# Crystals of four elements and their computed band gap, density of states near the Fermi level, degree of spin polarisation near the Fermi level and net spin moment per atom

Here we have 14 crystals of four elements. Their band gap, density of states near the Fermi level, degree of spin polarisation near the Fermi level and net spin moment per atom were computed with PBE+U, using GPAW 26.7.0. For the structures, we relied on a prior relaxation with PBE.

| crystal | band gap (eV) | DOS within 0.2 eV of the Fermi level (states/eV per atom) | degree of spin polarisation (%) | net moment per atom (μB) |
|---|---|---|---|---|
| Ba2TiVO6 (P4/mmm) | 0.00 | 0.15 | 100.00 | 0.10 |
| Ba2HfVO6 (P4/mmm) | 0.00 | 0.19 | 100.00 | 0.10 |
| ZnCuSn2O6 (R3) | 0.00 | 0.43 | 99.69 | 0.10 |
| ScRu2BiO6 (R3) | 0.00 | 0.59 | 46.14 | 0.18 |
| TiCrPb2O6 (P4/mmm) | 0.00 | 0.36 | 77.74 | 0.21 |
| Ca2TiCrO6 (P4/mmm) | 0.00 | 0.17 | 9.80 | 0.22 |
| TiMnPb2O6 (P4/mmm) | 0.00 | 0.22 | 55.14 | 0.31 |
| LaCoSO2 (Pmm2) | 0.00 | 0.24 | 58.66 | 0.42 |
| La2TiMnO6 (P4/mmm) | 0.00 | 0.30 | 18.60 | 0.42 |
| Sc2MnFeO6 (Fm-3m) | 0.00 | 0.38 | 39.96 | 0.74 |
| LuFeBiO (P4/nmm) | 0.00 | 0.23 | 29.10 | 0.75 |
| Y2MnFeO6 (Fm-3m) | 0.00 | 0.35 | 13.12 | 0.81 |
| La2MnFeO6 (Fm-3m) | 0.00 | 0.33 | 16.29 | 0.84 |
| LaFeBiO (P4/nmm) | 0.00 | 0.26 | 32.78 | 0.86 |

Here the net spin moment per atom increases step by step as one element moves down its group: Sc2MnFeO6 0.74 μB, Y2MnFeO6 0.81 μB, La2MnFeO6 0.84 μB. If you compare crystals two at a time, the one with the higher degree of spin polarisation near the Fermi level mostly has the smaller net spin moment per atom. The tendency does not hold for LaFeBiO and Ca2TiCrO6. The degree of spin polarisation near the Fermi level is 32.78 % for LaFeBiO and 9.80 % for Ca2TiCrO6, while the net spin moment per atom is 0.86 μB and 0.22 μB respectively, so the net spin moment per atom of LaFeBiO is larger. Among the crystals that contain iron, 5 in number, the mean net spin moment per atom is 0.80 μB. For the other crystals it is 0.23 μB.